### Crystals that contain potassium: volume per atom and band gap

Take 12 crystals that contain potassium. Their volume per atom and band gap were worked out with PBEsol in VASP, and that is what the table shows. The mean atomic mass column is different from the others, since it comes straight from the formula rather than from any calculation. Compared with measurement, band gaps from PBEsol usually come out too small.

| crystal | structure | volume per atom (Å³) | mean atomic mass (u) | band gap (eV) |
|---|---|---|---|---|
| RbK3I4 | Pm-3m | 44.675 | 88.80 | 3.81 |
| RbKAl2Ge2O8 | P3 | 15.876 | 32.27 | 3.67 |
| KC | I4_1/acd | 25.663 | 25.55 | 3.20 |
| KNaS | Pnma | 24.576 | 31.38 | 2.54 |
| K2S | P6_3/mmc | 27.819 | 36.75 | 2.16 |
| KGaTeS | R3m | 33.818 | 67.12 | 0.65 |
| K2InAgBr6 | Fm-3m | 31.709 | 78.03 | 0.00 |
| K5Cd2As3 | I4/mmm | 29.525 | 64.51 | 0.00 |
| K2ZrWO6 | P4/mmm | 13.212 | 44.93 | 0.00 |
| KBa2Bi3O9 | P-3m1 | 15.923 | 72.31 | 0.00 |
| K2Mg5Sn3 | I4/mmm | 28.361 | 55.59 | 0.00 |
| KInP2Te7 | C2 | 33.531 | 100.82 | 0.00 |

Of all the crystals here, the volume per atom is largest for RbK3I4 (44.675 Å³) and smallest for K2ZrWO6 (13.212 Å³). There is a tendency here: where the mean atomic mass is higher, the volume per atom is usually larger too. An exception is K2ZrWO6: its mean atomic mass is higher than that of KC (44.93 u against 25.55 u), yet its volume per atom is smaller (13.212 Å³ against 25.663 Å³). We see the same kind of exception again with KBa2Bi3O9 and K2S. Here KBa2Bi3O9 has the higher mean atomic mass, 72.31 u against 36.75 u for K2S, so you might expect its volume per atom to follow, but the volume per atom of KBa2Bi3O9 is smaller, at 15.923 Å³ compared with 27.819 Å³. The 3 crystals that contain oxygen have a mean volume per atom of 15.004 Å³, while the others average 31.075 Å³.